**Computed band gaps of crystals that contain barium**

For 6 crystals that contain barium, the band gaps were computed with the unnamed plane-wave code using HSE06+D3(BJ)-ATM. The values are collected in the table below. The crystal structures had been relaxed beforehand with PBE. Only the mean atomic mass is independent of the calculations. It is obtained from the formula of each crystal.

| crystal | mean atomic mass (u) | band gap (eV) |
|---|---|---|
| BaCdBiF (P4/nmm) | 119 | 0.806 |
| Ba2Cd2BiAsF2 (P2_1/m) | 103 | 1.023 |
| Ba2Cd2BiAsF2 (P4mm) | 103 | 1.121 |
| BaCdAsF (P4/nmm) | 86 | 1.683 |
| Ba2ScTaO6 (P4/mmm) | 60 | 2.396 |
| BaTiO3 (P6_3/mmc) | 47 | 3.264 |

Within this set, BaTiO3 shows the largest band gap and BaCdBiF the smallest. Where the mean atomic mass is higher, the band gap is usually smaller. The 3 crystals that contain bismuth have a mean band gap of 0.983 eV, compared with 2.448 eV for the rest.